The table below lists the lattice parameter a, transverse speed of sound and Young's modulus of 17 crystals with the zinc-blende structure, calculated with r2SCAN in GPAW 26.7.0.

```
crystal	a (Å)	transverse speed of sound (km/s)	Young's modulus (GPa)
CsF	6.58	0.735	6
HgSe	6.20	1.312	37
CuSe	5.45	1.402	33
CuCl	5.38	1.425	25
CdO	5.07	1.525	44
LiBr	5.87	1.571	19
CdS	5.87	1.897	47
GaSb	6.12	2.515	87
BeTe	5.65	2.919	104
ZnS	5.38	2.967	95
GaAs	5.68	2.996	116
SiSn	6.01	3.069	104
TiC	4.72	3.499	128
BeSe	5.17	3.654	138
MgO	4.57	4.232	133
GeC	4.57	5.246	379
SiC	4.36	7.930	466
```

An inverse relation between lattice parameter a and transverse speed of sound is apparent. Crystals whose lattice parameter a is larger generally have a lower transverse speed of sound, though not in every case. An exception is SiSn. Its lattice parameter a (6.01 Å) is larger than that of CdO (5.07 Å), yet its transverse speed of sound, 3.069 km/s, is higher than the 1.525 km/s of CdO. Among the crystals in the table, CsF has the largest lattice parameter a, at 6.58 Å, and SiC has the smallest lattice parameter a, at 4.36 Å.